This table presents the minimum direct gaps of 8 crystals that contain aluminium. The values were computed with vdW-DF-cx using SIESTA. The underlying structures are those obtained from an earlier relaxation with r2SCAN. Unlike the other columns, the mean atomic mass is determined by the formula alone and was not calculated.

\begin{tabular}{lrrr}
\hline
crystal & structure & mean atomic mass (u) & minimum direct gap (eV) \\
\hline
Al2In2BN5 & I-4m2 & 36 & 1.180 \\
Zr2AlAgO6 & Pmm2 & 41 & 1.706 \\
YSc2AlO6 & P-6m2 & 30 & 3.396 \\
AlN & wurtzite & 20 & 4.430 \\
ScAl2In2N5 & I-4m2 & 40 & 1.270 \\
Sc2AlBiO6 & P-6m2 & 42 & 2.104 \\
KZr2AlO6 & Pmmm & 34 & 2.455 \\
Hf2AlPt2Sb & I-42d & 149 & 0.998 \\
\hline
\end{tabular}

As a rule, those crystals whose mean atomic mass is higher have a minimum direct gap that is smaller. An exception is Sc2AlBiO6 compared with Al2In2BN5. Its mean atomic mass is higher: 42 u versus 36 u. Its minimum direct gap is larger: 2.104 eV versus 1.180 eV. Among the crystals in the table, AlN has the largest minimum direct gap, at 4.430 eV, while Hf2AlPt2Sb has the smallest, at 0.998 eV.